**Crystals that contain iron: mean nearest-neighbour distances**

The mean nearest-neighbour distances of 12 crystals that contain iron were computed at the PET-OMat-S level with UPET. The table below collects the results. Mean atomic masses were taken from the formulas and did not come from the calculations.

| crystal | mean atomic mass (u) | mean nearest-neighbour distance (Å) |
|---|---|---|
| FePdPt2 (I4/mmm) | 138 | 2.75 |
| MnFeCo3Pd3 (P2/m) | 76 | 2.60 |
| FeRuSb4 (P2/m) | 107 | 2.58 |
| Fe2NiCu4Pt (Amm2) | 77 | 2.53 |
| Fe2CoNi4Pt (Pmm2) | 75 | 2.50 |
| Fe5Co2Ni2Pt (P4mm) | 71 | 2.49 |
| MnFeCo5Ni (P4/mmm) | 58 | 2.49 |
| Fe6Co (C2/m) | 56 | 2.46 |
| FeCo (P-6m2) | 57 | 2.44 |
| FeCl2 (rutile) | 42 | 2.43 |
| Fe2GeS4 (spinel) | 45 | 2.30 |
| MgFe4NiO8 (R3m) | 31 | 1.98 |

FePdPt2 had the largest mean nearest-neighbour distance in the table (2.75 Å), and MgFe4NiO8 had the smallest mean nearest-neighbour distance (1.98 Å). A larger mean nearest-neighbour distance generally went together with a higher mean atomic mass. MnFeCo3Pd3 and FeRuSb4 did not follow this tendency. MnFeCo3Pd3 had the larger mean nearest-neighbour distance of the two (2.60 Å against 2.58 Å), but its mean atomic mass of 76 u was lower than the 107 u of FeRuSb4.